For 11 crystals of space group P3m1, the density, elastic constant C13 and mean nearest-neighbour distance were calculated with PET-MAD-S 1.6 in UPET and are given in the table. The mean atomic mass is given by the composition and needs no calculation.

```
crystal      density (g/cm³)  C13 (GPa)  mean atomic mass (u)  mean nearest-neighbour distance (Å)
Cd2HgTe2Se               6.3         29                126.60                               2.7493
Ga2InSb3                 5.5         24                103.26                               2.6829
LuCuHgAs2                8.9         46                117.79                               2.6085
Ga2InSbP2                4.9         36                 73.00                               2.4700
Zn4TeSe2S                5.1         34                 72.39                               2.4358
Al4In2As5N               4.5         38                 60.52                               2.3503
Mg2Cu4Se3S3              4.3         48                 52.99                               2.3307
ZnCuS2                   4.3         54                 48.26                               2.2811
Ga2InSbN2                6.5         11                 67.34                               2.1192
V2WCN2                   9.7        112                 54.29                               2.1013
AlWC2                    7.8        161                 58.71                               1.9768
```

AlWC2 has the highest elastic constant C13 in the set, 161 GPa, while Ga2InSbN2 has the lowest elastic constant C13, 11 GPa. In general, the mean atomic mass is lower where the elastic constant C13 is higher. LuCuHgAs2 and Ga2InSbN2 are one exception to this tendency: LuCuHgAs2 has the higher elastic constant C13 (46 GPa against 11 GPa), yet its mean atomic mass is higher (117.79 u against 67.34 u).